This table gives calculated values of the band gaps for 8 crystals of space group P2_1/c. The calculations were carried out with PBE0+D3(BJ) in the unnamed plane-wave code. The crystal structures were relaxed beforehand with a different method, PBEsol. Unlike the other columns, the mean atomic mass is not calculated but is fixed by the chemical formula.

<table>
<tr><th>crystal</th><th>mean atomic mass (u)</th><th>band gap (eV)</th></tr>
<tr><td>ScAl2BiO6</td><td>40.4</td><td>3.675</td></tr>
<tr><td>LuScAl2O6</td><td>37.0</td><td>5.566</td></tr>
<tr><td>LaScAl2O6</td><td>33.4</td><td>5.910</td></tr>
<tr><td>ScAl2InO6</td><td>31.0</td><td>4.993</td></tr>
<tr><td>ZrSiO4</td><td>30.6</td><td>5.044</td></tr>
<tr><td>YScAl2O6</td><td>28.4</td><td>5.722</td></tr>
<tr><td>SiGeO4</td><td>27.5</td><td>4.814</td></tr>
<tr><td>TiSiO4</td><td>23.3</td><td>3.941</td></tr>
</table>

The band gap ranges from 3.675 eV for ScAl2BiO6 to 5.910 eV for LaScAl2O6. Knowing the mean atomic mass of a crystal in this table does not allow a reliable guess at its band gap.